Elastic constant C13 and shear modulus for a set of crystals of space group R-3m that contain vanadium

The table below lists the elastic constant C13 and shear modulus of 15 crystals of space group R-3m that contain vanadium, as calculated with PET-MAD-S 1.6 in UPET.

```
crystal	C13 (GPa)	shear modulus (GPa)
HfTaV4	108.11	48
ScVN2	153.75	162
Ta4V3C7	164.61	157
ZrV3C4	143.84	169
Zr4VC5	110.49	159
HfV3N4	209.42	119
VMoC2	192.36	146
HfNbV4	101.18	49
V2SiC	122.20	106
TiVSi2	106.41	60
Ti2Ta3V2C7	154.74	160
TaVSi2	127.18	71
V2GaC	102.63	103
TiVGe2	87.00	65
Sr3V2O8	66.46	39
```

The highest elastic constant C13 in the table belongs to HfV3N4 (209.42 GPa), the lowest to Sr3V2O8 (66.46 GPa). On the whole, crystals with a higher shear modulus also have a higher elastic constant C13. One exception is ZrV3C4. Its shear modulus of 169 GPa exceeds the 119 GPa of HfV3N4, while its elastic constant C13, at 143.84 GPa, is lower than that of HfV3N4, at 209.42 GPa.